# Calculated mean nearest-neighbour distance and density for crystals of space group Fm-3m

This table covers 11 crystals of space group Fm-3m. Its columns give the mean nearest-neighbour distance and density. The numbers come from PBEsol calculations run in VASP 6.6.1. The mean atomic mass is not a calculated result. It follows directly from the chemical formula.

```
crystal     mean atomic mass (u)  mean nearest-neighbour distance (Å)  density (g/cm³)
Cs2VPbI6                   128.5                               3.1064            5.136
K2AgBiI6                   115.6                               3.1758            4.580
Cs2CdPbBr6                 106.5                               3.0126            4.841
WPb3S6                      99.8                               2.6066            6.641
Nb3Ag                       96.6                               2.8238            9.259
Rb2PdBr6                    84.1                               2.7320            4.577
Ba2HgTeO6                   69.9                               2.1878            7.665
Cs2LiInCl6                  60.0                               2.7483            3.732
Ba2NiMoO6                   52.5                               2.1248            6.792
La2TiZnO6                   48.7                               2.0913            6.760
CaTiF6                      25.2                               1.9185            2.404
```

Which crystal has the largest mean nearest-neighbour distance? The answer is K2AgBiI6, with 3.1758 Å. The smallest mean nearest-neighbour distance is found for CaTiF6, with 1.9185 Å. There is a tendency in the table. Crystals with a larger mean nearest-neighbour distance generally show a higher mean atomic mass. It holds for most crystals, but not necessarily for all. Take Cs2LiInCl6 and WPb3S6 as a counterexample. Their mean nearest-neighbour distance values are 2.7483 Å and 2.6066 Å. Their mean atomic mass values are 60.0 u and 99.8 u. So Cs2LiInCl6 has the larger mean nearest-neighbour distance, but its mean atomic mass is lower.